The table lists mean nearest-neighbour distance and surface energy for 19 films that contain boron, calculated with SevenNet-l3i5 in SevenNet.

| crystal | crystal structure | film | mean nearest-neighbour distance (Å) | surface energy (J/m²) |
|---|---|---|---|---|
| CoNiB2(001) | P2_1/m | 10.7 Å | 1.9534 | 2.001 |
| Th3B2C3(110) | P2/m | 5.2 Å | 1.9494 | 0.735 |
| NbMoB4(11-20) | P6/mmm | 9.2 Å | 1.9745 | 1.649 |
| W2B(101) | I4/mcm | 7.3 Å | 2.1572 | 3.595 |
| BAs(110) | zinc blende | 20.4 Å | 2.0665 | 1.014 |
| Co3B(100) | Pnma | 7.6 Å | 2.0260 | 2.683 |
| AlB2(10-11) | P6/mmm | 10.2 Å | 1.8931 | 1.312 |
| Ca3BN3(110) | P4/mmm | 5.1 Å | 1.8901 | 0.532 |
| AlB2Sb2As(11-20) | P3m1 | 7.6 Å | 2.2053 | 0.808 |
| AlInBSb3(010) | Cm | 8.3 Å | 2.4108 | 0.357 |
| BP(11-20) | R-3m | 9.7 Å | 1.8401 | 1.582 |
| NdB6(110) | Pm-3m | 8.7 Å | 1.8573 | 2.245 |
| CoNiB(110) | Fmmm | 3.6 Å | 1.9733 | 2.396 |
| NiB(001) | Cmcm | 8.9 Å | 1.9267 | 1.984 |
| LiGeBO4(100) | I-4 | 9.1 Å | 1.5825 | 1.387 |
| CrWB2(010) | Amm2 | 9.1 Å | 1.9864 | 3.449 |
| MnCoB2(100) | Pmn2_1 | 4.5 Å | 1.9372 | 2.877 |
| AlBN2(010) | Cm | 4.1 Å | 1.5670 | 1.899 |
| Cr3B2(101) | P4/mbm | 6.3 Å | 1.9700 | 4.348 |

The largest mean nearest-neighbour distance in the table belongs to AlInBSb3(010) (2.4108 Å), the smallest mean nearest-neighbour distance to AlBN2(010) (1.5670 Å). Between surface energy and mean nearest-neighbour distance there is no evident correlation here.